Table of band gap, mean nearest-neighbour distance and formation energy for crystals of space group P2_1/m

Calculations with PBEsol in the unnamed code give the band gap, mean nearest-neighbour distance and formation energy listed below for 7 crystals of space group P2_1/m.

```
crystal     band gap (eV)  mean nearest-neighbour distance (Å)  formation energy (eV/atom)
Sc2Si2O7              4.6                                 1.70                     -3.1817
Y2Si2O7               5.2                                 1.73                     -3.2969
La2Si2O7              4.9                                 1.76                     -3.2618
Ru2SiGe               0.0                                 2.45                     -0.4321
HfSnS4                0.2                                 2.56                     -0.8926
AlAu                  0.0                                 2.60                     -0.4290
Li2Mg2BiAs            0.0                                 2.71                     -0.5271
```

As a general tendency, the formation energy is lower where the band gap is larger. The series Sc2Si2O7 4.6 eV, Y2Si2O7 5.2 eV, La2Si2O7 4.9 eV exchanges one element for the next member of its group, but the band gap does not change monotonically along it.

Band gaps calculated with PBEsol are usually smaller than measured ones.